Calculated band gap and formation energy of crystals that contain selenium

The entries in the table are the band gap and formation energy of 19 crystals that contain selenium, computed with LDA in GPAW. The column with the mean atomic mass is taken from the formula of each crystal rather than computed.

<table>
<tr><th>crystal</th><th>band gap (eV)</th><th>mean atomic mass (u)</th><th>formation energy (eV/atom)</th></tr>
<tr><td>RbLiSe (P4/nmm)</td><td>2.4</td><td>57.13</td><td>-1.252</td></tr>
<tr><td>Mg4PbSe5 (Imm2)</td><td>1.4</td><td>69.93</td><td>-1.018</td></tr>
<tr><td>AlInCdSe4 (I-4)</td><td>1.3</td><td>81.44</td><td>-0.656</td></tr>
<tr><td>Ga4SeS3 (P3m1)</td><td>1.2</td><td>56.76</td><td>-0.674</td></tr>
<tr><td>BeCd2Se3 (I-4m2)</td><td>1.0</td><td>78.46</td><td>-0.572</td></tr>
<tr><td>Cs2Hg2Sb2Se3S3 (Cm)</td><td>0.9</td><td>103.63</td><td>-0.577</td></tr>
<tr><td>K2PtSe2 (Immm)</td><td>0.8</td><td>86.24</td><td>-0.934</td></tr>
<tr><td>LiIn2AgSe4 (I-4)</td><td>0.7</td><td>82.54</td><td>-0.600</td></tr>
<tr><td>ZnAlCuSe3 (Cm)</td><td>0.6</td><td>65.47</td><td>-0.625</td></tr>
<tr><td>Mo2SeS3 (P-3m1)</td><td>0.5</td><td>61.18</td><td>-1.007</td></tr>
<tr><td>Zn6Te2SeS3 (P3m1)</td><td>0.3</td><td>68.55</td><td>-0.634</td></tr>
<tr><td>Ga2TeSe (R3m)</td><td>0.2</td><td>86.50</td><td>-0.404</td></tr>
<tr><td>Hg2GeSe4 (Ama2)</td><td>0.0</td><td>112.81</td><td>-0.149</td></tr>
<tr><td>Pb2SeS (P-1)</td><td>0.0</td><td>131.36</td><td>-0.563</td></tr>
<tr><td>Na2Ag2TeSe (P4mm)</td><td>0.0</td><td>78.05</td><td>-0.546</td></tr>
<tr><td>MnPdSeO (Cm)</td><td>0.0</td><td>64.08</td><td>-0.628</td></tr>
<tr><td>MgZnSe2 (P-6m2)</td><td>0.0</td><td>61.91</td><td>-0.813</td></tr>
<tr><td>GeBi2Te2Se2 (I-4m2)</td><td>0.0</td><td>129.10</td><td>-0.110</td></tr>
<tr><td>Cd6Te2SeS3 (P3m1)</td><td>0.0</td><td>92.07</td><td>-0.518</td></tr>
</table>

Of the crystals listed, GeBi2Te2Se2 has the highest formation energy, -0.110 eV/atom, and RbLiSe the lowest, -1.252 eV/atom. As a rule, though not always, a crystal with a higher mean atomic mass also has a higher formation energy. K2PtSe2 and ZnAlCuSe3 go against this trend. K2PtSe2 has the higher mean atomic mass of the two (86.24 u against 65.47 u), yet its formation energy, -0.934 eV/atom, is lower than that of ZnAlCuSe3, -0.625 eV/atom. One more exception involves Mg4PbSe5 and Ga4SeS3. If we compare the two, the mean atomic mass of Mg4PbSe5 is higher, 69.93 u against 56.76 u. Its formation energy, however, is lower: -1.018 eV/atom for Mg4PbSe5 and -0.674 eV/atom for Ga4SeS3. Among the entries, 5 crystals contain tellurium. Their formation energy averages -0.442 eV/atom, while the others average -0.719 eV/atom. K2PtSe2 and Ga2TeSe have nearly the same mean atomic mass (86.24 u and 86.50 u), but clearly different values of formation energy, -0.934 eV/atom and -0.404 eV/atom.

The band gaps from LDA are, as a rule, smaller than measured band gaps.